Logged here are 13 crystals that contain selenium with their density, band gap and volume per atom, computed at the r2SCAN+D4 level using the unnamed code.

```
crystal,density (g/cm³),band gap (eV),volume per atom (Å³)
AgBiSeS (P2/m),7.6,0.57,23.282
Cu4SeO (P-43m),5.7,1.40,17.048
CdHgTeSe (R3m),6.8,0.00,31.910
In2Se2S (Imm2),4.9,1.21,28.336
HSeC2 (C2/c),2.8,1.11,15.271
In6Te2Se3S (Cm),5.3,0.84,31.636
AlIn3Se4 (P1),5.3,1.61,26.974
Cu8SeSO2 (F-43m),5.5,1.48,16.357
GaSe (Pnnm),4.8,1.61,25.768
Mg3SeS2 (Cmcm),3.2,3.75,18.426
ZnSe (P4/nmm),5.3,2.12,22.573
Bi4Se5S (Pm),7.3,0.80,28.858
Cd3Hg3Te3SeS2 (Cm),6.6,0.00,30.656
```

Density and band gap broadly run against each other here: a higher density usually comes with a smaller band gap. It does not hold for ZnSe against HSeC2: density 5.3 g/cm³ against 2.8 g/cm³, but band gap 2.12 eV against 1.11 eV, so the band gap of ZnSe is larger. Taking only the 3 crystals that contain tellurium gives a mean band gap of 0.28 eV. The rest of the table gives 1.57 eV.